# Crystals that contain gallium: refractive index at 589 nm, extinction coefficient at 589 nm and median optical transition energy

Using r2SCAN (shifted to the HSE06 gap) as implemented in VASP, the refractive index at 589 nm, extinction coefficient at 589 nm and median optical transition energy were calculated for 8 crystals that contain gallium. The results are shown below. The mean atomic mass in the table is simply derived from the formula of each crystal.

```json
[
  {"crystal": "AlGa4In3P8", "structure": "Pm", "mean atomic mass (u)": 56, "refractive index at 589 nm": 3.2, "extinction coefficient at 589 nm": 0.04, "median optical transition energy (eV)": 5.171},
  {"crystal": "Ga4C3", "structure": "R-3m", "mean atomic mass (u)": 45, "refractive index at 589 nm": 3.3, "extinction coefficient at 589 nm": 0.01, "median optical transition energy (eV)": 5.774},
  {"crystal": "Ga2TeSeS", "structure": "Cc", "mean atomic mass (u)": 76, "refractive index at 589 nm": 2.7, "extinction coefficient at 589 nm": 0.00, "median optical transition energy (eV)": 6.000},
  {"crystal": "Al3Ga5C6", "structure": "Pm", "mean atomic mass (u)": 36, "refractive index at 589 nm": 3.0, "extinction coefficient at 589 nm": 0.00, "median optical transition energy (eV)": 6.231},
  {"crystal": "AgGaS2", "structure": "I-42d", "mean atomic mass (u)": 60, "refractive index at 589 nm": 2.6, "extinction coefficient at 589 nm": 0.00, "median optical transition energy (eV)": 6.987},
  {"crystal": "Li2GaInS4", "structure": "I-42m", "mean atomic mass (u)": 41, "refractive index at 589 nm": 2.2, "extinction coefficient at 589 nm": 0.00, "median optical transition energy (eV)": 7.661},
  {"crystal": "AlGa4In3N8", "structure": "Pm", "mean atomic mass (u)": 48, "refractive index at 589 nm": 2.5, "extinction coefficient at 589 nm": 0.05, "median optical transition energy (eV)": 8.013},
  {"crystal": "MgZnGa2In2O8", "structure": "Pm", "mean atomic mass (u)": 42, "refractive index at 589 nm": 1.9, "extinction coefficient at 589 nm": 0.00, "median optical transition energy (eV)": 10.947}
]
```

- The highest median optical transition energy in the table is that of MgZnGa2In2O8, at 10.947 eV. At the other end stands AlGa4In3P8, with 5.171 eV.
- If we order the crystals by median optical transition energy, the refractive index at 589 nm mostly falls along the list.
- Not every pair follows this. Although Ga4C3 has a higher median optical transition energy than AlGa4In3P8 (5.774 eV against 5.171 eV), its refractive index at 589 nm is higher (3.3 against 3.2).
- If we separate the 4 crystals that contain indium from the rest, the mean median optical transition energy is 7.948 eV for the first group and 6.248 eV for the second.